Computed band gap and volume per atom for crystals that contain antimony

Listed below are the band gap and volume per atom of 9 crystals that contain antimony, as calculated in VASP with r2SCAN+D3(BJ).

| crystal | band gap (eV) | volume per atom (Å³) |
|---|---|---|
| Ca3Ag3SbP2 (P-6) | 0.000 | 21.107 |
| Al3SbP2 (P3m1) | 0.483 | 22.939 |
| BSb (R-3m) | 0.000 | 18.301 |
| BiSbSe3 (Cm) | 0.405 | 28.081 |
| Sc2Sb2Te3Se3 (Pm) | 0.496 | 28.293 |
| TaSbC2 (P6_3mc) | 0.000 | 18.439 |
| Al6SbAs5 (P3m1) | 0.785 | 23.586 |
| B4SbN3 (P-6m2) | 0.000 | 12.830 |
| Sb2Te3 (P-3m1) | 0.376 | 33.317 |

A tendency can be observed for the band gap to be larger in crystals whose volume per atom is larger, though not without exceptions. Sb2Te3 departs from this tendency: its volume per atom is larger than that of Al6SbAs5 (33.317 Å³ against 23.586 Å³), yet its band gap is smaller (0.376 eV against 0.785 eV).